Below you'll find formation energy, mean nearest-neighbour distance and density for 9 crystals of space group Cmmm. These are calculated values. I used VASP 6.6.1 with PBEsol.

```
crystal     formation energy (eV/atom)  mean nearest-neighbour distance (Å)  density (g/cm³)
GeSnO4                           −1.74                                1.929              6.5
YTaO4                            −3.23                                2.022              7.0
NbBiSe4                          −0.32                                2.601              6.2
Ag3Rh                             0.18                                2.758             11.3
V2O5                             −2.22                                1.805              3.8
La4MgZnO8                        −3.06                                2.122              6.8
BaZn3O4                          −1.57                                2.088              5.4
Ti6TaNbSi8                       −0.55                                2.586              5.6
ScNi4Pt                          −0.39                                2.435              9.9
```

Formation energy and mean nearest-neighbour distance tend to go together. Where the formation energy is higher, the mean nearest-neighbour distance is usually larger too. It doesn't hold for every pair. GeSnO4 has a formation energy of −1.74 eV/atom and La4MgZnO8 one of −3.06 eV/atom. Still, the mean nearest-neighbour distance of GeSnO4 (1.929 Å) is smaller than that of La4MgZnO8 (2.122 Å). V2O5 and YTaO4 are another exception. V2O5 has the higher formation energy, −2.22 eV/atom against −3.23 eV/atom. Still, its mean nearest-neighbour distance is smaller, 1.805 Å against 2.022 Å. The largest mean nearest-neighbour distance in the table belongs to Ag3Rh (2.758 Å). The smallest belongs to V2O5 (1.805 Å).